## Crystals that contain oxygen and their calculated density, mean nearest-neighbour distance and formation energy

The density, mean nearest-neighbour distance and formation energy of the 13 crystals that contain oxygen in the following table are calculated values, obtained with WC as implemented in SIESTA. The mean atomic mass needs no calculation of the crystal and is obtained from the formula alone.

| crystal | density (g/cm³) | mean nearest-neighbour distance (Å) | formation energy (eV/atom) | mean atomic mass (u) |
|---|---|---|---|---|
| La3Sc2TiO9 (Cmmm) | 6.027 | 2.108 | −3.482 | 47 |
| NiCuO2 (R-3m) | 6.313 | 1.855 | −0.762 | 39 |
| TiVO4 (Cmmm) | 4.478 | 1.922 | −2.951 | 27 |
| HfTiPb2O6 (Amm2) | 9.163 | 2.041 | −2.591 | 74 |
| LiCuO2 (C2/m) | 4.587 | 1.905 | −1.147 | 26 |
| BaGeO3 (cubic perovskite) | 6.977 | 2.136 | −2.272 | 52 |
| Nb2MoO8 (Cmm2) | 4.434 | 1.862 | −2.469 | 37 |
| Ba2BiSbCl2O4 (Amm2) | 5.824 | 2.463 | −2.175 | 74 |
| BaZrB2O6 (R-3) | 4.415 | 1.593 | −3.051 | 35 |
| ZrHfPb2O6 (P4/mmm) | 9.154 | 2.234 | −2.613 | 78 |
| Sr2TaBiO6 (Amm2) | 6.552 | 2.089 | −2.531 | 66 |
| Mn3Hg2O8 (C2/m) | 7.747 | 1.934 | −1.574 | 53 |
| TiO (P-62m) | 5.210 | 2.006 | −2.793 | 32 |

There is a general tendency for the mean atomic mass to be higher in crystals whose density is higher. The tendency does not hold for every pair. BaGeO3 has the higher density (6.977 g/cm³ against 5.824 g/cm³ for Ba2BiSbCl2O4), yet its mean atomic mass of 52 u is lower than that of Ba2BiSbCl2O4, at 74 u. Density is the mean atomic mass over the volume per atom, so Ba2BiSbCl2O4 can be less dense than BaGeO3 while having heavier atoms only if they take up more room. They do, at 21.11 Å³ per atom against 12.28 Å³. Among the entries, HfTiPb2O6 has the highest density at 9.163 g/cm³, while BaZrB2O6 has the lowest, at 4.415 g/cm³.